## A look at Debye temperature, estimated Vickers hardness and minimum optical phonon frequency in crystals that contain aluminium

For 11 crystals that contain aluminium, the Debye temperature, estimated Vickers hardness and minimum optical phonon frequency shown below come from calculations with PBE, run in CP2K 2026.2.

| crystal | structure | elastic Debye temperature (K) | estimated Vickers hardness (GPa) | min. optical phonon at Γ (cm⁻¹) |
|---|---|---|---|---|
| AlGaSbAs | Pmm2 | 301 | 5.11 | 65.34 |
| Al4Sb3As | R3m | 305 | 4.77 | 44.27 |
| Al3SbAs2 | Imm2 | 347 | 5.50 | 76.58 |
| AlAs | wurtzite | 382 | 5.93 | 71.92 |
| Al3As2P | P3m1 | 429 | 6.51 | 69.66 |
| Al2GaAsP2 | Imm2 | 443 | 7.00 | 97.47 |
| Al3AsP2 | P3m1 | 481 | 6.89 | 80.43 |
| Al2GaP2N | P3m1 | 512 | 7.71 | 126.56 |
| AlP | wurtzite | 542 | 7.07 | 108.19 |
| AlB2SbP2 | P3m1 | 572 | 11.43 | 100.47 |
| AlB2PN2 | P3m1 | 1019 | 20.23 | 205.21 |

As a rule, estimated Vickers hardness and minimum optical phonon frequency rise together in this table. The tendency has exceptions, among them Al3As2P and Al3SbAs2. Although the estimated Vickers hardness of Al3As2P is higher, at 6.51 GPa against 5.50 GPa, its minimum optical phonon frequency is lower: 69.66 cm⁻¹ against 76.58 cm⁻¹. AlB2PN2 tops the list for minimum optical phonon frequency with 205.21 cm⁻¹, while Al4Sb3As comes last with 44.27 cm⁻¹. Calculations of this kind cannot tell whether all of these crystals can actually be made, and some of them exist only on paper.